The table covers 13 films that contain titanium. Its columns give the work function and density of states near the Fermi level, computed with PBEsol in VASP.

```
crystal          crystal structure                    film  work function (eV)  DOS within 0.2 eV of the Fermi level (states/eV per atom)
ZrHf3Ti2N6(100)               C2/m                   9.4 Å               3.075                                                        0.4
TiRu2(001)                I4_1/amd                  11.7 Å               4.735                                                        1.3
Ti2CN(110)                  P4/mmm                  10.6 Å               3.503                                                        0.3
TiAl2CoNi2(010)               Amm2                   4.1 Å               4.721                                                        0.8
TiTaSi3Ge(110)                   –  8 Å, Ge at the surface               4.264                                                        0.5
HfTiRuN3(010)                 Imm2                   6.2 Å               3.348                                                        0.1
TiVCN(11-20)                   R3m                   4.4 Å               4.021                                                        0.5
TiNbN2(11-20)                P-6m2                   8.7 Å               3.967                                                        0.7
TiGa3(100)                       –  8 Å, Ga at the surface               4.439                                                        0.7
NaLiTi2O4(010)                C2/m                   5.8 Å               2.506                                                        0.4
TiWC(11-20)                   P3m1                   4.5 Å               3.696                                                        0.8
TiAlW(001)                    Fmm2                  20.9 Å               4.527                                                        1.0
Ti2O3(10-11)                  R-3c                   6.3 Å               3.836                                                        0.4
```

Crystals with a higher density of states near the Fermi level tend to have a larger work function as well. The rule is not strict. TiWC(11-20) is an exception. Its density of states near the Fermi level is higher than that of TiTaSi3Ge(110) (0.8 states/eV per atom against 0.5 states/eV per atom). Yet its work function is smaller: 3.696 eV against 4.264 eV. Of all the crystals here, TiRu2(001) has the largest work function: 4.735 eV. At the other end sits NaLiTi2O4(010), with 2.506 eV.